### Crystals that contain vanadium: computed elastic constant C12, elastic constant C11, minimum optical phonon frequency and Young's modulus

Below are the elastic constant C12, elastic constant C11, minimum optical phonon frequency and Young's modulus of 18 crystals that contain vanadium. These were computed, not measured. We used PBEsol as run in the unnamed code.

```
crystal,structure,C12 (GPa),C11 (GPa),min. optical phonon at Γ (cm⁻¹),Young's modulus (GPa)
ThV2H2,P6/mmm,109,165.5,142.35,93.28
Nb3VCN3,P3m1,219,560.4,131.72,493.12
VRh3,Cu3Au type,203,457.2,133.97,440.38
TiV3Al2C2,P3m1,81,345.6,107.42,320.06
HfNbV2N4,P4/mmm,234,497.4,-48.13,401.73
V4Pd5,I4/mmm,181,268.1,93.38,140.21
TiV2C2,R-3m,120,459.6,164.57,354.10
VGaC2,P3m1,215,285.6,68.54,94.30
V2AlN,P6_3/mmc,70,356.7,105.12,333.46
VTl2CS,P-6m2,77,125.4,34.66,69.00
TiVGe,I4/mmm,176,198.1,132.43,169.17
TaV2N3,P-6m2,199,650.1,178.79,626.78
VO2,rutile,243,328.5,-244.08,308.78
Ta6V7,R-3m,174,283.3,72.01,157.49
V2GaC,R3m,83,367.1,124.70,330.22
HfV3C4,Pm-3m,127,622.6,176.64,495.57
VRuGe2,Heusler,136,276.0,158.17,91.77
VWN,P4/nmm,290,575.6,94.57,416.64
```

Young's modulus and elastic constant C11 tended to rise together. A higher Young's modulus usually came with a higher elastic constant C11. The tendency failed for TiVGe and VGaC2. TiVGe had a higher Young's modulus (169.17 GPa against 94.30 GPa). But its elastic constant C11 of 198.1 GPa was lower than the 285.6 GPa of VGaC2. VRh3 was another exception. Its Young's modulus was higher than that of HfNbV2N4 (440.38 GPa against 401.73 GPa). Yet its elastic constant C11 was lower than that of HfNbV2N4 (457.2 GPa against 497.4 GPa). Of all the crystals, TaV2N3 reached the highest Young's modulus: 626.78 GPa. VTl2CS had the lowest Young's modulus: 69.00 GPa. Among the crystals that contain nitrogen, 5 in all, the Young's modulus averaged 454.35 GPa. The remaining crystals averaged 235.72 GPa. In the table, a negative frequency stood for an imaginary one. An imaginary frequency meant that the structure was not stable in this form. Whether each crystal can be made was not settled by these calculations. Some are paper crystals only.